The table lists the bulk modulus, elastic constant C13 and effective hole mass of 9 crystals that contain aluminium, calculated with PBEsol in VASP.

```
crystal,bulk modulus (GPa),C13 (GPa),hole mass (mₑ)
GaAlSb2 (I-42d),52.82,38.8,0.10
AlGa4As5 (I-4),70.01,50.4,0.10
Al4InAs3P2 (R3m),73.45,39.9,0.25
Al5As4P (I-4m2),75.13,56.8,0.25
AlGa4As2P3 (R3m),78.77,37.9,0.17
SrAl2C2 (P-3m1),121.23,48.6,0.45
La2ScAlO6 (P4/mmm),186.18,99.3,0.74
AlGa2InO6 (P-3m1),197.43,125.4,1.62
Al2MoO6 (P-31m),249.33,162.4,0.77
```

Crystals with a larger effective hole mass tend to have a higher bulk modulus as well. Al4InAs3P2 and AlGa4As2P3 run against this tendency. Al4InAs3P2 has the larger effective hole mass of the two (0.25 mₑ against 0.17 mₑ), yet its bulk modulus is lower (73.45 GPa against 78.77 GPa). Separating the 3 crystals that contain oxygen from the rest gives mean effective hole mass values of 1.04 mₑ and 0.22 mₑ, respectively.